Computed electron affinity and band gap in films that contain oxygen

The following table gives the electron affinity and band gap of 15 films that contain oxygen. Every value in it was calculated with LAK in VASP 6.6.1. For the structures I relied on a prior relaxation with PBE, a separate method from the one behind these numbers.

```json
[
  {"crystal": "TaAlO4(110)", "crystal structure": "C2/m", "film": "10.9 Å", "electron affinity (eV)": 3.02, "band gap (eV)": 4.3},
  {"crystal": "Ta2O5(010)", "crystal structure": "Pmmn", "film": "19.7 Å", "electron affinity (eV)": 4.33, "band gap (eV)": 1.6},
  {"crystal": "Y2Si2O7(110)", "crystal structure": "–", "film": "11 Å, O at the surface", "electron affinity (eV)": 2.06, "band gap (eV)": 4.6},
  {"crystal": "ZrTiO4(010)", "crystal structure": "P2_12_12", "film": "10.3 Å", "electron affinity (eV)": 3.78, "band gap (eV)": 3.3},
  {"crystal": "HfTiO4(100)", "crystal structure": "P-42_1m", "film": "9.5 Å", "electron affinity (eV)": 4.59, "band gap (eV)": 3.5},
  {"crystal": "GdVO4(110)", "crystal structure": "I4_1/amd", "film": "7.7 Å", "electron affinity (eV)": 4.68, "band gap (eV)": 3.1},
  {"crystal": "NiWO4(001)", "crystal structure": "P2/c", "film": "9.9 Å", "electron affinity (eV)": 5.92, "band gap (eV)": 2.0},
  {"crystal": "MgSiO3(100)", "crystal structure": "C2/m", "film": "18.8 Å", "electron affinity (eV)": 2.87, "band gap (eV)": 5.3},
  {"crystal": "ZrO2(100)", "crystal structure": "P4_2/nmc", "film": "9.1 Å", "electron affinity (eV)": 2.01, "band gap (eV)": 3.4},
  {"crystal": "Mg2ZnCdO4(11-20)", "crystal structure": "R3m", "film": "7.8 Å", "electron affinity (eV)": 4.43, "band gap (eV)": 1.7},
  {"crystal": "Ag2O(111)", "crystal structure": "Pn-3m", "film": "5.6 Å", "electron affinity (eV)": 4.70, "band gap (eV)": 0.8},
  {"crystal": "TiSnPb2O6(100)", "crystal structure": "I4/m", "film": "11.4 Å", "electron affinity (eV)": 3.74, "band gap (eV)": 2.5},
  {"crystal": "GeO2(100)", "crystal structure": "rutile", "film": "6.7 Å", "electron affinity (eV)": 6.10, "band gap (eV)": 2.8},
  {"crystal": "Mg2SO(110)", "crystal structure": "P4/mmm", "film": "19.4 Å", "electron affinity (eV)": 1.99, "band gap (eV)": 3.9},
  {"crystal": "LiAlO2(001)", "crystal structure": "P4_12_12", "film": "6.3 Å", "electron affinity (eV)": 2.33, "band gap (eV)": 4.4}
]
```

Of the crystals in the table, GeO2(100) has the largest electron affinity (6.10 eV) and Mg2SO(110) the smallest (1.99 eV). On the whole, crystals with a larger band gap have a smaller electron affinity, though the rule is not strict. Not every pair fits. For HfTiO4(100) and TiSnPb2O6(100) the band gap is 3.5 eV and 2.5 eV, the electron affinity 4.59 eV and 3.74 eV, so HfTiO4(100) has the larger electron affinity in spite of its larger band gap.